**Calculated band gap and mean nearest-neighbour distance for films that contain selenium**

The table below gives the band gap and mean nearest-neighbour distance of 15 films that contain selenium, as calculated with PBEsol in VASP 6.6.1.

| crystal | crystal structure | film | band gap (eV) | mean nearest-neighbour distance (Å) |
|---|---|---|---|---|
| KNi2Se2(100) | I4/mmm | 5.8 Å | 0.00 | 2.4727 |
| Lu3Sn2Se5(110) | – | 10 Å, Sn at the surface | 0.00 | 2.7780 |
| SnPbSeS(11-20) | P3m1 | 4.1 Å | 1.36 | 2.6793 |
| CsRbSe(100) | P4/nmm | 8.6 Å | 1.49 | 3.4440 |
| LuSe(110) | rock salt | 5.9 Å | 0.00 | 2.7234 |
| Pd7Se2(010) | P2_1/c | 10.7 Å | 0.00 | 2.4064 |
| MgZn3CdSe5(100) | Imm2 | 8.2 Å | 1.76 | 2.4391 |
| ZrSe2(100) | Pca2_1 | 10.0 Å | 0.80 | 2.5752 |
| Zn2TeSe(11-20) | R3m | 8.3 Å | 1.73 | 2.4506 |
| CuSe2(100) | Pnnm | 9.9 Å | 0.00 | 2.3819 |
| SnSe(001) | rock salt | 8.9 Å | 0.18 | 2.8783 |
| Mg2PbSe3(001) | – | 9 Å, Mg at the surface | 0.27 | 2.8290 |
| Sn2Pb3Te3Se2(010) | Imm2 | 6.3 Å | 0.67 | 2.8784 |
| Pb2SeS(100) | P4/nmm | 4.2 Å | 1.60 | 2.7566 |
| Zn4SeS3(11-20) | P3m1 | 9.6 Å | 2.33 | 2.2932 |

For SnPbSeS(11-20) and LuSe(110), the mean nearest-neighbour distance is nearly the same, 2.6793 Å against 2.7234 Å. Their band gaps, however, are clearly different, 1.36 eV against 0.00 eV. No clear relation between the mean nearest-neighbour distance and the band gap can be seen in this table. The mean band gap is 1.94 eV among the 3 crystals that contain zinc and 0.53 eV among the others.